**Calculated net spin moment per atom and volume per atom of crystals of space group I-4m2**

Below are the net spin moment per atom and volume per atom of 9 crystals of space group I-4m2. They come from PBEsol calculations in VASP.

| crystal | net moment per atom (μB) | volume per atom (Å³) |
|---|---|---|
| EuAl3Ga | 1.380 | 20.294 |
| MnNi2Pd | 1.194 | 12.071 |
| FeCoB2 | 0.374 | 7.708 |
| TaGaCu4O8 | 0.272 | 11.410 |
| VGaCu4O8 | 0.207 | 10.848 |
| CaCoAgAs2 | 0.174 | 18.117 |
| Zn4CuO5 | 0.096 | 11.724 |
| TiNbO4 | 0.093 | 12.129 |
| TiNbSiGeO8 | 0.083 | 10.573 |

We find no clear link between volume per atom and net spin moment per atom in these crystals. The 5 crystals that contain oxygen have a mean net spin moment per atom of 0.150 μB. The others have a mean of 0.780 μB.